This section reports product of resistivity and mean free path and Drude plasma energy of 6 crystals of two elements, computed with PBEsol in FLEUR MaX-R8.1. The mean atomic mass is not a calculated quantity. It follows directly from the chemical formula.

```
crystal           resistivity × mean free path (×10⁻¹⁶ Ω m²)  mean atomic mass (u)  Drude plasma energy (eV)
TaW (CsCl type)                                          6.2                182.39                       8.2
AlIr (CsCl type)                                        23.3                109.60                       4.4
PdRu (P4/mmm)                                            4.0                103.75                       7.9
NiRu (P4/mmm)                                            4.4                 79.88                       7.5
ScAg (CsCl type)                                        10.2                 76.41                       5.0
ScCu (CsCl type)                                         9.5                 54.25                       5.2
```

AlIr has the largest product of resistivity and mean free path in this set (23.3 ×10⁻¹⁶ Ω m²). The smallest value is that of PdRu (4.0 ×10⁻¹⁶ Ω m²). There is a tendency for the Drude plasma energy to be lower in crystals whose product of resistivity and mean free path is larger, with some exceptions. A counterexample is TaW against PdRu: its product of resistivity and mean free path is larger (6.2 ×10⁻¹⁶ Ω m² against 4.0 ×10⁻¹⁶ Ω m²), but its Drude plasma energy of 8.2 eV is higher than the 7.9 eV of PdRu.